## Calculated defect formation energy and maximum shift of a host atom for point defects in crystals that contain germanium

Here are defect formation energy and maximum shift of a host atom for 9 point defects in crystals that contain germanium. None of these are measured. They were calculated with PET-OMat-S in UPET.

```
crystal      crystal structure                                                       defect  defect formation energy (eV)  max. shift of a host atom (Å)
Si4Ge3Sn2C3               Pmm2                             C interstitial, cell of 25 atoms                          2.11                           1.35
Si3Ge4Sn                    Pm         Ge vacancy (next to 2 Ge and 2 Sn), cell of 31 atoms                          1.04                           0.56
GeSb2Te4                     –  Te vacancy (next to 3 Ge and 3 Sb), sheet, cell of 27 atoms                          1.28                           0.47
Mg2GeSnO6                   R3                          Sn-on-Ge antisite, cell of 40 atoms                          0.32                           0.16
Co4Si3Ge                    R3   Co vacancy (next to 6 Co, 1 Ge and 6 Si), cell of 31 atoms                          1.39                           0.14
Ge2Sn                    P-6m2                            Ge interstitial, cell of 37 atoms                          1.66                           0.08
SiGe2Pb                   P3m1  Si-on-Ge antisite (next to 1 Pb and 3 Si), cell of 32 atoms                          0.26                           0.06
Si5Ge3Sn4                   Cm            Ge-on-Si antisite (site 2 of 5), cell of 36 atoms                         -0.18                           0.05
Li2AlGaGe2                 R3m                          Al-on-Ga antisite, cell of 24 atoms                         -0.09                           0.01
```

Sort the crystals by maximum shift of a host atom. The defect formation energy then mostly rises along the list. So a larger maximum shift of a host atom tends to go with a higher defect formation energy. The Ge vacancy in Si3Ge4Sn and the Ge interstitial in Ge2Sn are one exception. The maximum shift of a host atom of the Ge vacancy in Si3Ge4Sn is larger (0.56 Å against 0.08 Å). But its defect formation energy is lower (1.04 eV against 1.66 eV).